Calculated minimum direct gaps for 7 crystals of space group I-4 are tabulated here. Method: PBE, program: SIESTA 5.4.2. The crystal structures had been relaxed with r2SCAN before these calculations. Only the mean atomic mass is not computed here. It is derived from the formula.

```
crystal    minimum direct gap (eV)  mean atomic mass (u)
SiGeO4                        5.34                 27.45
ScAsO4                        4.78                 30.65
Zr2NbAlO8                     3.14                 35.86
NaInW2O8                      2.08                 52.79
ScBiO4                        2.24                 52.99
NaLaW2O8                      4.08                 54.80
HfSn5N8                       0.41                 63.15
```

Where the minimum direct gap is larger, the mean atomic mass is lower in most cases. NaLaW2O8 and NaInW2O8 run against this: NaLaW2O8 has the larger minimum direct gap (4.08 eV against 2.08 eV), yet its mean atomic mass is higher, 54.80 u against 52.79 u. The minimum direct gap is largest for SiGeO4 and smallest for HfSn5N8, at 5.34 eV and 0.41 eV.